Formation energy, volume per atom and maximum atomic spin moment across crystals that contain selenium

This table covers 12 crystals that contain selenium. It shows formation energy, volume per atom and maximum atomic spin moment. These were computed with PBE+U, using VASP 6.6.1. Unlike the other columns, the mean atomic mass is not computed. The formula gives it.

```
crystal             formation energy (eV/atom)  mean atomic mass (u)  volume per atom (Å³)  max. spin moment of an atom (μB)
Li2V3SeO8 (R-3m)                         −2.20                 26.69                  11.1                              1.78
Li2Fe2SeO6 (C2/m)                        −1.64                 27.32                  10.8                              4.25
Na2FeSe2O8 (C2/c)                        −1.56                 29.83                  14.4                              3.77
Cr2SeO4F2 (C2/c)                         −1.86                 31.66                  13.7                              3.75
MnCr2Se2O10 (C2/m)                       −1.46                 31.79                  13.7                              4.64
Mn2SeO5 (C2/m)                           −1.64                 33.61                  15.3                              4.59
K2MnSe2O6 (R-3m)                         −1.77                 35.19                  16.3                              4.64
Ni2Se3O8 (C2/c)                          −1.27                 37.10                  14.5                              1.80
CsFeSe2O8 (P321)                         −1.44                 39.56                  19.1                              4.33
LaCrSeO6 (P-31c)                         −2.33                 40.65                  12.9                              2.89
GdCuPbSe3 (Pnma)                         −1.24                110.82                  25.2                              6.87
GdTl9Te4Se2 (I4/m)                       −0.68                166.56                  34.1                              6.88
```

Crystals with a larger maximum atomic spin moment mostly have a larger volume per atom as well. The tendency does not hold for Li2Fe2SeO6 and Ni2Se3O8. The maximum atomic spin moment is 4.25 μB for Li2Fe2SeO6 and 1.80 μB for Ni2Se3O8. The volume per atom is 10.8 Å³ for Li2Fe2SeO6 and 14.5 Å³ for Ni2Se3O8, so smaller for Li2Fe2SeO6. MnCr2Se2O10 versus CsFeSe2O8 is likewise an exception. Maximum atomic spin moment: 4.64 μB for MnCr2Se2O10, 4.33 μB for CsFeSe2O8. So MnCr2Se2O10 has the larger maximum atomic spin moment. Volume per atom: 13.7 Å³ for MnCr2Se2O10, 19.1 Å³ for CsFeSe2O8. So its volume per atom is smaller. The largest maximum atomic spin moment in the table belongs to GdTl9Te4Se2. The smallest belongs to Li2V3SeO8. Not all of these crystals need to exist in practice. Calculations like these do not settle that, and some are only on paper.